**Density and mean nearest-neighbour distance of crystals that contain oxygen**

For 9 crystals that contain oxygen, the density and mean nearest-neighbour distance were obtained from CHGNet 0.3.0+D3(BJ) calculations carried out in the chgnet package, and the results are compiled below. The mean atomic mass is not a calculated result but follows directly from the chemical formula.

```
crystal       structure  density (g/cm³)  mean nearest-neighbour distance (Å)  mean atomic mass (u)
TiO2           I4_1/amd             3.86                                1.942                    27
GeSnO4          P-42_1m             6.45                                1.933                    43
WO3                Cmcm             5.98                                1.826                    58
Ta2O5            I4/mmm             5.52                                1.918                    63
Ta2O5              Cmcm             7.37                                1.895                    63
Zr2TiPb3O9           Cm             7.81                                2.084                    66
TaBiO4         I4_1/amd             7.96                                1.945                    76
BaO           NiAs type             6.04                                2.764                    77
GdO         zinc blende             7.77                                2.286                    87
```

The largest mean nearest-neighbour distance is found for BaO (2.764 Å), the smallest for WO3 (1.826 Å). In most cases, the mean atomic mass is higher where the mean nearest-neighbour distance is larger. This tendency is not followed by TiO2 and Ta2O5 (Cmcm). Although the mean nearest-neighbour distance of TiO2 is larger (1.942 Å against 1.895 Å), its mean atomic mass of 27 u is lower than the 63 u of Ta2O5 (Cmcm). GeSnO4 and TaBiO4 have nearly the same mean nearest-neighbour distance (1.933 Å and 1.945 Å) but clearly different mean atomic masses (43 u and 76 u).